Calculated outward shift of the neighbours and defect formation energy of 11 zinc vacancies (PBE, VASP 6.6.1).

| crystal | crystal structure | defect | mean outward shift of neighbours (Å) | defect formation energy (eV) |
|---|---|---|---|---|
| Zn11Cd | Pmm2 | Zn vacancy (site 4 of 7), cell of 23 atoms | −0.05 | 0.20 |
| Mg3Zn3SeS5 | P3m1 | Zn vacancy (next to 4 S), cell of 35 atoms | 0.09 | 4.14 |
| Zn3TeSeS | P3m1 | Zn vacancy (next to 3 S and 1 Se), cell of 35 atoms | 0.10 | 3.10 |
| ZnSe | zinc blende | Zn vacancy, cell of 31 atoms | −0.10 | 1.84 |
| Zn2Ni3O8 | P6_3mc | Zn vacancy (6-fold site), cell of 25 atoms | 0.07 | 5.16 |
| Zn3CdO4 | P3m1 | Zn vacancy (site 3 of 3), cell of 31 atoms | 0.21 | 5.08 |
| Zn5CdO6 | P3m1 | Zn vacancy (site 3 of 5), cell of 35 atoms | 0.30 | 5.45 |
| MgZn4CdO6 | P3m1 | Zn vacancy (site 2 of 4), cell of 35 atoms | 0.36 | 5.22 |
| Zn3Se2S | P3m1 | Zn vacancy (next to 1 S and 3 Se), cell of 23 atoms | −0.07 | 3.22 |
| MgZnO2 | R3m | Zn vacancy, cell of 27 atoms | 0.24 | 5.62 |
| ZnS | wurtzite | Zn vacancy, −0.5% biaxial strain in the (0001) plane, cell of 35 atoms | −0.03 | 4.00 |

A higher defect formation energy tends to go with a larger outward shift of the neighbours, with some exceptions. The trend does not hold for the Zn vacancy in Zn2Ni3O8 and the Zn vacancy in Zn3TeSeS. The Zn vacancy in Zn2Ni3O8 has the higher defect formation energy, 5.16 eV against 3.10 eV, but its outward shift of the neighbours is smaller, 0.07 Å against 0.10 Å. For the 5 crystals that contain oxygen, the defect formation energy averages 5.31 eV. The remaining crystals average 2.75 eV. With defect formation energy values of 5.16 eV and 5.22 eV, the Zn vacancy in Zn2Ni3O8 and the Zn vacancy in MgZn4CdO6 are close, yet their outward shift of the neighbours differs clearly: 0.07 Å against 0.36 Å. The defect formation energy is highest for the Zn vacancy in MgZnO2 (5.62 eV) and lowest for the Zn vacancy in Zn11Cd (0.20 eV).

Each defect is neutral, and its energy assumes exchange of atoms with the pure elements.